Calculations with HISS in the unnamed code were carried out for 9 crystals that contain aluminium. The table gives the resulting band gap and volume per atom.

\begin{tabular}{lrrr}
\hline
crystal & structure & band gap (eV) & volume per atom (Å³) \\
\hline
ScAlN2 & Cmmm & 4.41 & 12.68 \\
AlInAu2O4 & R-3m & 1.91 & 12.70 \\
Ti5Al2C3 & R-3m & 0.00 & 12.84 \\
AlCu5Hg2 & Fmmm & 0.00 & 14.39 \\
AlGaCu10Hg4 & Cmmm & 0.00 & 14.42 \\
Al2Ga4P3N3 & P3m1 & 0.56 & 14.95 \\
ZrHfTiAlN & Amm2 & 0.00 & 15.78 \\
Ba6AlGaO10 & I-42m & 0.00 & 16.77 \\
Al2Ag2SeS3 & C2 & 3.51 & 22.00 \\
\hline
\end{tabular}

No clear relation between the volume per atom and the band gap is apparent in this table. The calculations say nothing about whether all of these crystals can be made. Some of them have not been made and exist only as proposals.